## Point defects in crystals that contain indium and their defect formation energy and maximum gap near the Fermi level

This table covers 12 point defects in crystals that contain indium. For each, it gives the defect formation energy and maximum gap near the Fermi level. We calculated them with PBE+D3(BJ) in Quantum ESPRESSO.

| crystal | crystal structure | defect | defect formation energy (eV) | max. gap near the Fermi level (eV) |
|---|---|---|---|---|
| ZnIn2S4 | R3m | Zn vacancy, cell of 27 atoms | 3.951 | 0.3 |
| LiInO2 | P4/nmm | In-on-Li antisite, +1.5% biaxial strain in the (001) plane, cell of 32 atoms | 3.052 | 1.2 |
| In4TeSe2S | P3m1 | Se vacancy (site 1 of 2), cell of 31 atoms | 2.445 | 0.3 |
| GaInS2 | R3m | Ga vacancy, cell of 27 atoms | 2.411 | 1.1 |
| GaIn3Se4 | P3m1 | Se vacancy (site 1 of 4), cell of 31 atoms | 2.187 | 0.4 |
| InAgI4 | P2/m | I vacancy (next to 1 Ag and 2 In), cell of 23 atoms | 2.166 | 1.3 |
| Ga3InSe3S | P3m1 | In interstitial, cell of 33 atoms | 1.701 | 0.8 |
| InSe | P6_3/mmc | Se vacancy, +1.5% biaxial strain in the (0001) plane, cell of 31 atoms | 1.524 | 0.3 |
| GaIn3Se2S2 | P3m1 | In interstitial, cell of 33 atoms | 1.506 | 0.7 |
| Ga3InTeSe3 | P3m1 | Ga interstitial, −2.4% biaxial strain in the (0001) plane, cell of 33 atoms | 1.311 | 0.6 |
| GaInSeS | P-6m2 | Se-on-S antisite, cell of 32 atoms | 0.213 | 0.6 |
| Ga2In2SeS3 | P3m1 | S-on-Se antisite, +1.5% biaxial strain in the (0001) plane, cell of 32 atoms | -0.353 | 0.6 |

A mean maximum gap near the Fermi level of 0.5 eV holds for the 8 crystals that contain selenium. The other crystals have a mean maximum gap near the Fermi level of 1.0 eV. We find no clear link between the maximum gap near the Fermi level and the defect formation energy here.